# Calculated volume per atom and density of crystals of two elements

For 15 crystals of two elements, we worked out the volume per atom and density. The method was RPBE, and the program was GPAW. The table shows the values. Unlike the other columns, the mean atomic mass is not calculated. It is taken from the formula.

| crystal | structure | volume per atom (Å³) | mean atomic mass (u) | density (g/cm³) |
|---|---|---|---|---|
| Ge2B13 | R-3m | 9.52 | 19 | 3.32 |
| CoSi | P2_13 | 11.15 | 44 | 6.48 |
| FeCo | CsCl type | 11.91 | 57 | 8.00 |
| HfC | rock salt | 12.84 | 95 | 12.32 |
| CdF2 | fluorite | 14.24 | 50 | 5.85 |
| TiRu | CsCl type | 14.90 | 74 | 8.30 |
| RuMo | CsCl type | 15.25 | 99 | 10.73 |
| LiPt7 | Fm-3m | 15.41 | 172 | 18.49 |
| RuMo3 | Fm-3m | 15.56 | 97 | 10.37 |
| TaAl5 | P6_322 | 16.65 | 53 | 5.25 |
| HfRu | CsCl type | 17.44 | 140 | 13.31 |
| MgS | rock salt | 18.32 | 28 | 2.55 |
| ScPt | CsCl type | 18.41 | 120 | 10.83 |
| Si3Ge | Fmm2 | 22.94 | 39 | 2.84 |
| In2O | Pn-3m | 23.38 | 82 | 5.82 |

There is a trend in the table. Crystals with a higher mean atomic mass tend to have a higher density. The trend does not hold for RuMo and HfC. RuMo has a mean atomic mass of 99 u and HfC one of 95 u. Still, the density of RuMo is lower: 10.73 g/cm³ against 12.32 g/cm³. Density is mass per volume. RuMo has heavier atoms, but its volume per atom is 15.25 Å³, while that of HfC is 12.84 Å³. This is why RuMo is less dense. TaAl5 and CoSi are also an exception. TaAl5 has the higher mean atomic mass (53 u against 44 u), but its density is lower (5.25 g/cm³ against 6.48 g/cm³). TaAl5 is less dense than CoSi even with heavier atoms. Its volume per atom is larger. It is 16.65 Å³ for TaAl5 and 11.15 Å³ for CoSi. The density is highest for LiPt7, at 18.49 g/cm³. It is lowest for MgS, at 2.55 g/cm³.